# Crystals that contain sulfur: volume per atom, effective electron mass and density

Listed below are 9 crystals that contain sulfur together with their volume per atom, effective electron mass and density, as calculated in CP2K at the PBE+D4 level. The mean atomic mass in the table is not a calculated result. It follows directly from the chemical formula.

```
crystal              volume per atom (Å³)  electron mass (mₑ)  density (g/cm³)  mean atomic mass (u)
ZnCd3Te2SeS (Cm)                    29.18               0.067             5.47                  96.1
Cd4Se3S (P-43m)                     28.12               0.066             5.30                  89.8
In2SeS (P-6m2)                      27.70               0.086             5.11                  85.2
Cd5Se2S3 (R3m)                      26.73               0.090             5.07                  81.6
CdS (zinc blende)                   25.58               0.115             4.69                  72.2
Ga4TeSeS2 (R3m)                     23.96               0.134             4.76                  68.7
Se2S (C2)                           23.52               0.178             4.47                  63.3
SeS2 (C2)                           23.12               0.312             3.43                  47.7
Li2S (antifluorite)                 14.93               0.402             1.70                  15.3
```

The effective electron mass and the mean atomic mass tend to move in opposite directions: a larger effective electron mass mostly goes with a lower mean atomic mass. One case running against this is ZnCd3Te2SeS, whose effective electron mass (0.067 mₑ) exceeds that of Cd4Se3S (0.066 mₑ) while its mean atomic mass (96.1 u) is higher than that of Cd4Se3S (89.8 u). The effective electron mass ranges from 0.066 mₑ for Cd4Se3S up to 0.402 mₑ for Li2S.